The table lists band gap and effective electron mass for 8 crystals of three elements, calculated with MGGAC in VASP 6.6.1. Before these runs, all structures were relaxed using r2SCAN.

```json
[
  {"crystal": "GaAgO2", "structure": "P3m1", "band gap (eV)": 1.077, "electron mass (mₑ)": 0.27},
  {"crystal": "BeCd4Se5", "structure": "I-4", "band gap (eV)": 2.235, "electron mass (mₑ)": 0.18},
  {"crystal": "CuInS2", "structure": "P-4m2", "band gap (eV)": 0.620, "electron mass (mₑ)": 0.14},
  {"crystal": "YCuS2", "structure": "P-4m2", "band gap (eV)": 1.812, "electron mass (mₑ)": 0.35},
  {"crystal": "BeCd2Se3", "structure": "P3m1", "band gap (eV)": 2.149, "electron mass (mₑ)": 0.21},
  {"crystal": "Zn3Te2S", "structure": "P3m1", "band gap (eV)": 1.432, "electron mass (mₑ)": 0.22},
  {"crystal": "CaMg3C8", "structure": "Immm", "band gap (eV)": 2.705, "electron mass (mₑ)": 0.46},
  {"crystal": "PtSnO4", "structure": "P2/m", "band gap (eV)": 0.909, "electron mass (mₑ)": 0.36}
]
```

Across these entries the band gap and the effective electron mass vary without a clear pattern between them.